## Table of elastic constant C44 and elastic constant C11 for crystals of space group I4/mmm that contain aluminium

The table below lists 8 crystals of space group I4/mmm that contain aluminium with their elastic constant C44 and elastic constant C11, all calculated with PBE in the unnamed code.

| crystal | C44 (GPa) | C11 (GPa) |
|---|---|---|
| Sc4AlN5 | 173 | 415 |
| Sc2AlN3 | 178 | 421 |
| Ba4TaNbAl2O12 | 117 | 320 |
| Y2Al5In | 54 | 148 |
| ZrAl3 | 83 | 209 |
| Sr4TaNbAl2O12 | 107 | 326 |
| Al2Co | 139 | 171 |
| HfAl3 | 81 | 207 |

For the elastic constant C44, the range runs from 54 GPa for Y2Al5In up to 178 GPa for Sc2AlN3. Broadly speaking, the crystals whose elastic constant C11 is higher are also the ones whose elastic constant C44 is higher. The trend does not hold for ZrAl3 and Al2Co. The elastic constant C11 is 209 GPa for ZrAl3 and 171 GPa for Al2Co, while the elastic constant C44 is 83 GPa for ZrAl3, which is lower than the 139 GPa of Al2Co.